We calculated the substitution energy, change in volume per atom and distance to the site's neighbours of 10 arsenic-doped crystals with PET-OMat-S, using UPET, and the results are collected in the following table.

| crystal | crystal structure | defect | substitution energy (eV) | change in volume (%) | mean distance to neighbours (Å) |
|---|---|---|---|---|---|
| LiPd3 | Cu3Au type | As-doped, cell of 32 atoms | 0.12 | 0.945 | 2.752 |
| CdSe | wurtzite | As-doped, cell of 36 atoms | 1.61 | 0.214 | 2.592 |
| Zn2SeS | R3m | As-doped, cell of 28 atoms | 1.91 | 1.411 | 2.405 |
| WSi2 | I4/mmm | As-doped, cell of 27 atoms | 1.19 | 0.805 | 2.663 |
| Pd2Si | antifluorite | As-doped, cell of 24 atoms | 1.15 | 1.333 | 2.545 |
| Al2Fe3Si3 | P-1 | As-doped, cell of 32 atoms | 1.03 | 0.875 | 2.572 |
| Si6GeC5 | Cm | As-doped, cell of 36 atoms | 1.28 | 4.379 | 1.982 |
| Li2MgSi | P-43m | As-doped, cell of 32 atoms | −0.85 | 0.617 | 2.990 |
| ZnAg2SiS4 | Pc | As-doped, cell of 32 atoms | 1.73 | 0.968 | 2.459 |
| Ag3SBr | R3 | As-doped, cell of 35 atoms | 1.11 | 0.435 | 2.596 |

As a rule, though not without exceptions, crystals whose distance to the site's neighbours is larger have a smaller change in volume per atom. One departure from the trend involves As-doped LiPd3 and As-doped CdSe: As-doped LiPd3 has the larger distance to the site's neighbours of the two (2.752 Å versus 2.592 Å) but the larger change in volume per atom (0.945 % versus 0.214 %). Of all entries, As-doped Si6GeC5 shows the largest change in volume per atom, 4.379 %, and As-doped CdSe the smallest, 0.214 %.

All defects are neutral, and their energies refer to the exchange of atoms with the pure elements.